Calculated band gap, ionisation energy and electron affinity for films that contain zinc

Below are the band gap, ionisation energy and electron affinity for 6 films that contain zinc. All values come from LDA calculations that I ran in Quantum ESPRESSO 7.5. The crystal structures were relaxed beforehand with r2SCAN.

\begin{tabular}{lrrrrr}
\hline
crystal & crystal structure & film & band gap (eV) & ionisation energy (eV) & electron affinity (eV) \\
\hline
ZnCdO2(11-20) & R3m & 6.9 Å & 0.84 & 6.1 & 5.21 \\
ZnHgTeSe(11-20) & R3m & 6.5 Å & 0.87 & 5.5 & 4.65 \\
ZnO(110) & zinc blende & 11.3 Å & 1.07 & 6.3 & 5.22 \\
MgZn2O3(010) & Imm2 & 19.4 Å & 1.54 & 6.5 & 4.93 \\
ZnS(10-10) & wurtzite & 13.1 Å & 2.07 & 6.2 & 4.11 \\
Zn2BeS3(11-20) & P3m1 & 7.3 Å & 2.84 & 6.4 & 3.58 \\
\hline
\end{tabular}

Sorting the table by band gap puts most crystals in roughly the reverse order by electron affinity, so a larger band gap usually means a smaller electron affinity. Not every crystal fits. Compared with ZnCdO2(11-20), ZnO(110) has a larger band gap (1.07 eV versus 0.84 eV) but a larger electron affinity (5.22 eV versus 5.21 eV). Mean electron affinity: 5.12 eV for the 3 crystals that contain oxygen, 4.11 eV for the others. The electron affinity ranges from 3.58 eV for Zn2BeS3(11-20) to 5.22 eV for ZnO(110).